What the table holds is the lattice parameter c, density and volume per atom of 7 crystals of space group P6_3/mmc that contain boron, and every value comes from an LDA calculation run in GPAW.

| crystal | c (Å) | density (g/cm³) | volume per atom (Å³) |
|---|---|---|---|
| BP | 7.03 | 2.25 | 15.398 |
| BN | 6.42 | 2.40 | 8.594 |
| BAs | 7.24 | 4.06 | 17.523 |
| CuSiB | 6.91 | 4.99 | 11.353 |
| AgSiB | 8.00 | 6.06 | 13.403 |
| AuSiB | 7.93 | 9.67 | 13.495 |
| ReB2 | 7.40 | 13.07 | 8.800 |

Of all the crystals here, AgSiB gives the largest lattice parameter c, 8.00 Å, and BN the smallest lattice parameter c, 6.42 Å. Broadly, crystals with a higher density also have a larger lattice parameter c, though not every pair follows this. Not every pair fits. With 13.07 g/cm³, ReB2 has a higher density than AgSiB (6.06 g/cm³), and still its lattice parameter c of 7.40 Å is smaller than that of AgSiB, 8.00 Å. Here's one grouping: 3 crystals that contain silicon, with a mean lattice parameter c of 7.61 Å, and the others, with a mean of 7.02 Å. Measured volumes are usually a little larger than those from LDA, so its densities are slightly too high.